The following table covers 17 crystals that contain tungsten. Their Poisson's ratio, shear modulus and longitudinal speed of sound are not measured values but results of SevenNet-l3i5 calculations that I carried out with SevenNet. The column of mean atomic masses is derived from the formulas alone.

```
crystal    structure  Poisson's ratio  mean atomic mass (u)  shear modulus (GPa)  longitudinal speed of sound (km/s)
PtIrW2          Pmm2             0.42                 188.7                   56                                 4.4
ZnAlW2        P4/mmm             0.40                 115.0                   43                                 4.6
GaW4Se8        F-43m             0.33                 110.5                   30                                 3.7
Ta7WCN5         Amm2             0.36                 109.5                   89                                 5.2
W3P2N          P-62c             0.29                 104.6                  143                                 6.0
Ta2W3C2N3         Pm             0.33                  97.9                  134                                 5.9
HfWN2          P-3m1             0.36                  97.6                   98                                 5.6
Fe3W           Fm-3m             0.37                  87.8                   71                                 5.4
WMoN2           P3m1             0.38                  77.0                   88                                 6.2
HfWMo2N4        P2/m             0.33                  76.3                  115                                 6.2
ZrWN2          P-3m1             0.35                  75.8                  108                                 6.5
GaWN2       P6_3/mmc             0.44                  70.4                   59                                 6.9
WMo2C3         P-6m2             0.31                  68.6                  164                                 7.5
CrW3O12       P4/mmm             0.26                  49.7                   93                                 6.9
VWO5              Cc             0.23                  45.0                   60                                 5.2
SrCaWMoO8        I-4             0.32                  44.6                   27                                 4.5
WSi3O8          Immm             0.29                  33.0                  116                                 8.1
```

The shear modulus ranges from 27 GPa for SrCaWMoO8 to 164 GPa for WMo2C3. The table shows a general trend of higher shear moduli in crystals with higher longitudinal speeds of sound. GaWN2 does not fit this tendency: its longitudinal speed of sound is higher than that of HfWN2 (6.9 km/s against 5.6 km/s), yet its shear modulus is lower (59 GPa against 98 GPa). Crystals that contain carbon, of which there are 3, average 129 GPa in shear modulus, while the others average 79 GPa.